The table lists the minimum direct gap and effective electron mass of 18 crystals of three elements, calculated with GLLB-SC in GPAW 26.7.0. The structures were relaxed beforehand with HSE06.

| crystal | minimum direct gap (eV) | electron mass (mₑ) |
|---|---|---|
| MgPbP2 (I-42d) | 1.3 | 0.13 |
| ZnSnP2 (I-42d) | 1.7 | 0.10 |
| CaPb2O5 (C2/c) | 1.8 | 0.30 |
| Mg3BN3 (P4/mmm) | 2.0 | 0.35 |
| GaCuS2 (I-42d) | 2.2 | 0.18 |
| AlCuTe2 (I-42d) | 2.4 | 0.13 |
| GaCuO2 (R-3m) | 3.0 | 0.44 |
| ZnSnO3 (R3c) | 3.2 | 0.24 |
| Hf3Si3N8 (C2) | 3.7 | 0.73 |
| SrSnO3 (Imma) | 4.1 | 0.34 |
| SrSnO3 (cubic perovskite) | 4.3 | 0.26 |
| Hf2CN4 (P-3m1) | 4.4 | 0.90 |
| ZnCN2 (R-3m) | 4.8 | 0.66 |
| KTaO3 (cubic perovskite) | 5.0 | 0.52 |
| Y2C3N6 (C2/m) | 5.1 | 0.94 |
| Mg2SeS (P-4m2) | 5.4 | 0.29 |
| SrHfO3 (I4/mcm) | 7.2 | 0.69 |
| CaSi2O5 (C2/c) | 8.8 | 0.48 |

Where the minimum direct gap is larger, the effective electron mass is mostly larger as well. Compare Mg2SeS and Hf3Si3N8: the minimum direct gap is 5.4 eV against 3.7 eV, the effective electron mass 0.29 mₑ against 0.73 mₑ, so Mg2SeS combines a larger minimum direct gap with an effective electron mass that is smaller. The tendency also fails for CaSi2O5 and Hf2CN4. Although the minimum direct gap of CaSi2O5 is larger (8.8 eV against 4.4 eV), its effective electron mass is smaller (0.48 mₑ against 0.90 mₑ for Hf2CN4). Averaged over the 3 crystals that contain carbon, the effective electron mass is 0.83 mₑ. The remaining crystals average 0.35 mₑ. KTaO3 (5.0 eV) and Y2C3N6 (5.1 eV) nearly match in minimum direct gap. In effective electron mass they differ clearly, 0.52 mₑ against 0.94 mₑ. The effective electron mass ranges from 0.10 mₑ for ZnSnP2 to 0.94 mₑ for Y2C3N6.